### Germanium-doped crystals that contain silicon: gap between filled and empty levels and substitution energy

The table lists the gap between filled and empty levels and substitution energy of 10 germanium-doped crystals that contain silicon, calculated with r2SCAN in VASP.

| crystal | crystal structure | defect | gap between filled and empty levels (eV) | substitution energy (eV) |
|---|---|---|---|---|
| MgSiO3 | C2/c | Ge-doped, cell of 60 atoms | 5.2 | 3.639 |
| CdAg2SiS4 | Pmn2_1 | Ge-doped, cell of 32 atoms | 1.4 | 1.059 |
| ZnAg2SiO4 | Pc | Ge-doped, cell of 32 atoms | 0.9 | 3.632 |
| Cu2HgSiTe4 | I-42m | Ge-doped, cell of 40 atoms | 0.2 | 0.020 |
| BeAg2SiS4 | I-4 | Ge-doped, cell of 40 atoms | 2.4 | 1.043 |
| MgSiP2 | I-42d | Ge-doped, cell of 40 atoms | 0.7 | 2.043 |
| BaSi2 | P4_332 | Ge-doped, cell of 48 atoms | 0.2 | -0.199 |
| SrSiO3 | cubic perovskite | Ge-doped, cell of 40 atoms | 3.0 | 2.777 |
| In2Si2O7 | C2/m | Ge-doped, cell of 33 atoms | 0.4 | 2.716 |
| Li2SiO3 | Cmc2_1 | Ge-doped, cell of 36 atoms | 5.5 | 3.729 |

The highest substitution energy in the table belongs to Ge-doped Li2SiO3, at 3.729 eV, and the lowest substitution energy to Ge-doped BaSi2, at -0.199 eV. In most cases, the crystals with the higher substitution energy also have the larger gap between filled and empty levels. The tendency does not hold for Ge-doped In2Si2O7 and Ge-doped BeAg2SiS4. Although Ge-doped In2Si2O7 has a higher substitution energy, 2.716 eV compared with 1.043 eV, its gap between filled and empty levels of 0.4 eV is smaller than the 2.4 eV of Ge-doped BeAg2SiS4. Ge-doped MgSiO3 and Ge-doped ZnAg2SiO4 have nearly the same substitution energy, 3.639 eV and 3.632 eV, but their gap between filled and empty levels differs clearly, 5.2 eV against 0.9 eV. Separating the 5 crystals that contain oxygen from the rest gives mean substitution energy values of 3.299 eV and 0.793 eV, respectively.